The minimum direct gap, mean nearest-neighbour distance and effective electron mass below were calculated for 10 crystals that contain calcium with r2SCAN+rVV10, using the unnamed code. The mean atomic mass is not a calculated result. It follows from the formula.

```
crystal             minimum direct gap (eV)  mean atomic mass (u)  mean nearest-neighbour distance (Å)  electron mass (mₑ)
Ca3ZnO4 (P4/mmm)                        3.3                    31                                2.215                0.41
CaZnO2 (P-4m2)                          2.4                    34                                2.061                0.29
Ca2GeSnF8 (P4mm)                        4.2                    35                                2.155                0.72
SrCaZr2O6 (Cmmm)                        3.9                    41                                2.174                0.55
BaCaZr2O6 (Cmmm)                        3.9                    46                                2.198                0.53
Ca2NbBiO6 (Amm2)                        3.5                    48                                1.997                0.79
Ca2PtO4 (Pbam)                          1.8                    48                                2.115                0.97
BaSrCa2Sb2O (I4mm)                      0.9                    81                                2.794                0.20
Sr2Ca2BiSbO (I4mm)                      1.2                    86                                2.772                0.20
Ca2AlAgTe4 (I-42m)                      2.2                    91                                2.756                0.22
```

Mean effective electron mass: 0.32 mₑ for the 3 crystals that contain strontium, 0.56 mₑ for the rest. By and large, the crystals with the larger effective electron mass are those with the smaller mean nearest-neighbour distance. Compare SrCaZr2O6 with CaZnO2. With 0.55 mₑ, SrCaZr2O6 has the larger effective electron mass (against 0.29 mₑ), yet its mean nearest-neighbour distance of 2.174 Å is larger than the 2.061 Å of CaZnO2. Whether each of these crystals can be made is not shown by such calculations, and some are known only on paper.